## Table of elastic constant C12, transverse speed of sound, shear modulus and longitudinal speed of sound for crystals that contain tin

This table gives calculated elastic constant C12, transverse speed of sound, shear modulus and longitudinal speed of sound for 14 crystals that contain tin. The method is PET-OMat-S, and the program is UPET.

```json
[
  {"crystal": "Fe6SiSn2 (P-62m)", "C12 (GPa)": 122, "transverse speed of sound (km/s)": 1.894, "shear modulus (GPa)": 28.08, "longitudinal speed of sound (km/s)": 4.4},
  {"crystal": "Mn2CoCuGeSn (P-6m2)", "C12 (GPa)": 120, "transverse speed of sound (km/s)": 2.035, "shear modulus (GPa)": 34.29, "longitudinal speed of sound (km/s)": 4.3},
  {"crystal": "AuPd2Sn (P4/mmm)", "C12 (GPa)": 110, "transverse speed of sound (km/s)": 1.524, "shear modulus (GPa)": 29.44, "longitudinal speed of sound (km/s)": 3.7},
  {"crystal": "CsYSn2O6 (P4/mmm)", "C12 (GPa)": 93, "transverse speed of sound (km/s)": 3.518, "shear modulus (GPa)": 81.22, "longitudinal speed of sound (km/s)": 6.1},
  {"crystal": "CoNiSn2 (P4/mmm)", "C12 (GPa)": 91, "transverse speed of sound (km/s)": 0.933, "shear modulus (GPa)": 8.04, "longitudinal speed of sound (km/s)": 3.5},
  {"crystal": "Cu2SnSb (P-6m2)", "C12 (GPa)": 64, "transverse speed of sound (km/s)": 1.807, "shear modulus (GPa)": 25.57, "longitudinal speed of sound (km/s)": 3.7},
  {"crystal": "La2Ni2Sn (P4/mbm)", "C12 (GPa)": 58, "transverse speed of sound (km/s)": 1.658, "shear modulus (GPa)": 20.82, "longitudinal speed of sound (km/s)": 3.5},
  {"crystal": "ZrGeSnC (P3m1)", "C12 (GPa)": 57, "transverse speed of sound (km/s)": 2.343, "shear modulus (GPa)": 33.27, "longitudinal speed of sound (km/s)": 4.6},
  {"crystal": "AgSn3 (P-6m2)", "C12 (GPa)": 48, "transverse speed of sound (km/s)": 1.278, "shear modulus (GPa)": 12.42, "longitudinal speed of sound (km/s)": 3.0},
  {"crystal": "MgCdSn2P4 (I-4)", "C12 (GPa)": 42, "transverse speed of sound (km/s)": 2.698, "shear modulus (GPa)": 29.11, "longitudinal speed of sound (km/s)": 4.9},
  {"crystal": "VSnPbC (P3m1)", "C12 (GPa)": 42, "transverse speed of sound (km/s)": 1.933, "shear modulus (GPa)": 28.22, "longitudinal speed of sound (km/s)": 3.7},
  {"crystal": "Sn2SeS (R-3m)", "C12 (GPa)": 29, "transverse speed of sound (km/s)": 2.037, "shear modulus (GPa)": 22.76, "longitudinal speed of sound (km/s)": 3.8},
  {"crystal": "CsSnF3 (cubic perovskite)", "C12 (GPa)": 25, "transverse speed of sound (km/s)": 1.917, "shear modulus (GPa)": 17.00, "longitudinal speed of sound (km/s)": 3.7},
  {"crystal": "SnTe (rock salt)", "C12 (GPa)": 7, "transverse speed of sound (km/s)": 1.840, "shear modulus (GPa)": 21.08, "longitudinal speed of sound (km/s)": 3.3}
]
```

In general, the transverse speed of sound is higher where the longitudinal speed of sound is higher, though not in every case. AuPd2Sn and SnTe go against the tendency. With 3.7 km/s against 3.3 km/s, the longitudinal speed of sound of AuPd2Sn is higher, while its transverse speed of sound, 1.524 km/s, is lower than that of SnTe, 1.840 km/s. The longitudinal speed of sound ranges from 3.0 km/s for AgSn3 to 6.1 km/s for CsYSn2O6.